# Data set: static permittivity and Young's modulus of crystals that contain arsenic

Each row holds one of 15 crystals that contain arsenic, with its static permittivity and Young's modulus as calculated by r2SCAN in the unnamed code.

| crystal | structure | static relative permittivity | Young's modulus (GPa) |
|---|---|---|---|
| NaMgAs | P4/nmm | 15.9 | 56 |
| Al2AsP | F-43m | 9.8 | 121 |
| Ga2AsP | P-4m2 | 12.4 | 129 |
| Ga3As2P | I-4m2 | 12.7 | 125 |
| MgSiAs2 | I-42d | 10.8 | 83 |
| Al5AsN4 | I-4 | 10.0 | 245 |
| ZnSiAs2 | I-42d | 12.6 | 120 |
| CsBa2AsBr2 | P-6m2 | 10.6 | 29 |
| Al2AsP | Ima2 | 9.9 | 121 |
| Al2Ga4As3P3 | P1 | 11.4 | 126 |
| Al3AsP2 | P3m1 | 9.7 | 124 |
| Al3As2P | Imm2 | 10.0 | 118 |
| Al3As2P | I-4m2 | 10.0 | 118 |
| Al2AsP | P3m1 | 9.9 | 118 |
| Al2AsP | R3m | 9.9 | 121 |

The Young's modulus varies without any clear dependence on the static permittivity. The mean Young's modulus is 135 GPa among the 9 crystals that contain aluminium and 90 GPa among the others.